For each of 15 point defects in crystals that contain vanadium, the table shows the substitution energy, distance to the site's neighbours and change in volume per atom. These are calculated values (PET-OMat-S, UPET).

\begin{tabular}{lrrrrr}
\hline
crystal & crystal structure & defect & substitution energy (eV) & mean distance to neighbours (Å) & change in volume (\%) \\
\hline
TaVC2 & I4\_1/amd & Mn-doped, cell of 32 atoms & 1.9 & 2.1226 & -1.45 \\
V3Pt & Pm-3n & Fe-doped, cell of 32 atoms & 0.9 & 2.6118 & -1.22 \\
Ti3V2Si3 & P6\_3/mcm & Cr-doped, cell of 32 atoms & 0.4 & 2.5127 & -0.71 \\
VMoN2 & P-3m1 & Ti-doped, cell of 32 atoms & -2.0 & 2.0915 & -0.24 \\
VWN2 & Pmm2 & Mo-doped, cell of 32 atoms & -0.3 & 2.1613 & -0.16 \\
V2CoNiSi2 & P-4m2 & Cr-doped, cell of 24 atoms & 0.9 & 2.5733 & -0.15 \\
V3Sb3N8 & R3 & C-doped, cell of 28 atoms & 2.7 & 1.9725 & 0.16 \\
V6GaSi & Pm-3 & Ge-doped, cell of 32 atoms & 0.5 & 2.6832 & 0.51 \\
VGaC2 & R3m & Ge-doped, cell of 28 atoms & 1.2 & 2.0034 & 0.51 \\
VInCd2As4 & I-4 & Tl-doped, cell of 32 atoms & 0.2 & 2.7704 & 0.71 \\
VRu & CsCl type & Mo-doped, cell of 32 atoms & 0.8 & 2.7419 & 0.80 \\
TiVSi4 & P2\_1/m & W-doped, cell of 24 atoms & 0.9 & 2.6667 & 0.90 \\
Mg2VBr6 & P-31m & Cd-doped, cell of 27 atoms & 1.9 & 2.7863 & 1.33 \\
V3Al & Pm-3n & Pb-doped, cell of 32 atoms & 1.3 & 2.8239 & 1.83 \\
VCu3Se4 & P-43m & Pb-doped, cell of 32 atoms & 1.2 & 2.8404 & 7.39 \\
\hline
\end{tabular}

- By distance to the site's neighbours, Pb-doped VCu3Se4 comes out on top with 2.8404 Å and C-doped V3Sb3N8 at the bottom with 1.9725 Å.
- There is a clear tendency here. Where the distance to the site's neighbours is larger, the change in volume per atom is usually larger too.
- Compare Fe-doped V3Pt and Ge-doped VGaC2. The distance to the site's neighbours is 2.6118 Å for Fe-doped V3Pt and 2.0034 Å for Ge-doped VGaC2, so Fe-doped V3Pt has the larger distance to the site's neighbours. Still, its change in volume per atom of -1.22 % is smaller than the 0.51 % of Ge-doped VGaC2.
- Likewise, Cr-doped Ti3V2Si3 has a larger distance to the site's neighbours than C-doped V3Sb3N8, at 2.5127 Å against 1.9725 Å, and still a smaller change in volume per atom, at -0.71 % against 0.16 %.